**Elastic constant C12 and Poisson's ratio of crystals with the rock-salt structure that contain boron**

For 6 crystals with the rock-salt structure that contain boron the table gives elastic constant C12 and Poisson's ratio. The numbers were calculated with PBEsol, run in VASP. Mean atomic mass is read off the composition, so it is not a result of the runs.

| crystal | mean atomic mass (u) | C12 (GPa) | Poisson's ratio |
|---|---|---|---|
| TaB | 96 | 93.8 | 0.235 |
| VB | 31 | 76.5 | 0.246 |
| HfB | 95 | 62.0 | 0.284 |
| BN | 12 | 313.1 | 0.168 |
| TiB | 29 | 55.2 | 0.303 |
| ZrB | 51 | 61.5 | 0.282 |

A higher elastic constant C12 usually comes with a lower Poisson's ratio here, with some exceptions. Compare HfB and ZrB. The elastic constant C12 of HfB is higher (62.0 GPa against 61.5 GPa), but its Poisson's ratio is higher (0.284 against 0.282). BN has the highest elastic constant C12 in the table, 313.1 GPa, while TiB has the lowest, 55.2 GPa.